**Computed band gaps for crystals that contain gallium**

Calculations with PBEsol, carried out in SIESTA 5.4.2, provide the band gaps of the 8 crystals that contain gallium listed in the table below. The calculations were performed on crystal structures that had first been relaxed with PBE. The mean atomic mass listed in the table is not a result of the calculations but follows directly from the chemical formula.

```
crystal	structure	mean atomic mass (u)	band gap (eV)
Ga5SbAs4	R3m	77.0	0.0
MnGaCo2	Heusler	60.6	0.0
GaInN2	Pna2_1	53.1	0.6
YGa3N4	R-3m	44.3	0.6
AlGaWO6	P-42_1m	41.8	1.1
AlGaIn2O6	P-6m2	42.2	1.5
GaAlN2	Pmn2_1	31.2	2.8
GaAl3N4	P6_3mc	25.8	3.4
```

In most cases, a higher mean atomic mass is accompanied by a smaller band gap. Compared with AlGaWO6, AlGaIn2O6 has the higher mean atomic mass (42.2 u against 41.8 u) and nevertheless the larger band gap (1.5 eV against 1.1 eV), contrary to the tendency. The mean band gap is 2.2 eV for the 4 crystals that contain aluminium and 0.3 eV for those that do not.